## Calculated bulk modulus, Young's modulus and density of states near the Fermi level of crystals of two elements

The bulk modulus, Young's modulus and density of states near the Fermi level in this table rest on calculations with revPBE in SIESTA and cover 7 crystals of two elements.

```
crystal,structure,bulk modulus (GPa),Young's modulus (GPa),DOS within 0.2 eV of the Fermi level (states/eV per atom)
TiC,rock salt,241,426,0.150
ZrC,rock salt,217,391,0.154
HfRu,CsCl type,195,250,0.230
AlNi,CsCl type,148,180,0.439
ZnCu,CsCl type,147,143,0.249
Al2Rh,P4/mmm,122,160,0.428
LaHg,CsCl type,53,47,1.356
```

A higher Young's modulus generally goes along with a higher bulk modulus in this table, although the trend is not strict. Compared with ZnCu, Al2Rh has a higher Young's modulus (160 GPa against 143 GPa) and still a bulk modulus that is lower (122 GPa against 147 GPa). The Young's modulus ranges from 47 GPa for LaHg to 426 GPa for TiC.